Lattice parameter c and minimum optical phonon frequency of crystals of space group P-62m that contain silicon, calculated values

Below are 11 crystals of space group P-62m that contain silicon with their lattice parameter c and minimum optical phonon frequency. The values were calculated with PBEsol, using the unnamed plane-wave code.

| crystal | c (Å) | min. optical phonon at Γ (cm⁻¹) |
|---|---|---|
| TiNbSi | 3.527 | 149 |
| NbMoSi | 3.310 | 126 |
| HfTiSi | 3.615 | 120 |
| TiTaSi | 3.522 | 102 |
| ZrPdSi | 3.853 | 97 |
| RuWSi | 3.834 | 96 |
| RuMoSi | 3.813 | 96 |
| TaMoSi | 3.290 | 92 |
| HfMoSi | 3.427 | 77 |
| HfIrSi | 3.924 | 59 |
| W6Si2Ge | 3.062 | 42 |

Sorting by minimum optical phonon frequency does not sort the lattice parameter c in any recognizable way.